# Table of net spin moments per atom for crystals of three elements

For 7 crystals of three elements, the table gives the net spin moments per atom as calculated with LDA. The calculations were run in FLEUR. Before these calculations, the structures had been relaxed with a different method, PBE. The mean atomic mass follows from the formula of each crystal, so it is known before any calculation is run.

\begin{tabular}{lrrr}
\hline
crystal & structure & mean atomic mass (u) & net moment per atom (μB) \\
\hline
Cr2CuS4 & spinel & 42 & 0.718 \\
CrInO3 & R3c & 43 & 0.600 \\
Ta2Co21B6 & Fm-3m & 57 & 0.570 \\
KCrSe2 & R-3m & 62 & 0.750 \\
Mn2CdNi & P4/mmm & 70 & 1.938 \\
Fe9NiPt2 & P4/mmm & 79 & 2.105 \\
Eu2TeS & P4/mmm & 116 & 3.485 \\
\hline
\end{tabular}

The largest net spin moment per atom in the table belongs to Eu2TeS (3.485 μB), and the smallest to Ta2Co21B6 (0.570 μB). As a general tendency, the mean atomic mass and the net spin moment per atom rise together: crystals whose mean atomic mass is higher usually have a larger net spin moment per atom. Cr2CuS4 and Ta2Co21B6 are one counterexample. The mean atomic mass of Ta2Co21B6 (57 u) is higher than that of Cr2CuS4 (42 u), but the net spin moment per atom of Ta2Co21B6 (0.570 μB) is smaller than that of Cr2CuS4 (0.718 μB). The 3 crystals that contain chromium have a mean net spin moment per atom of 0.689 μB, against 2.024 μB for the rest.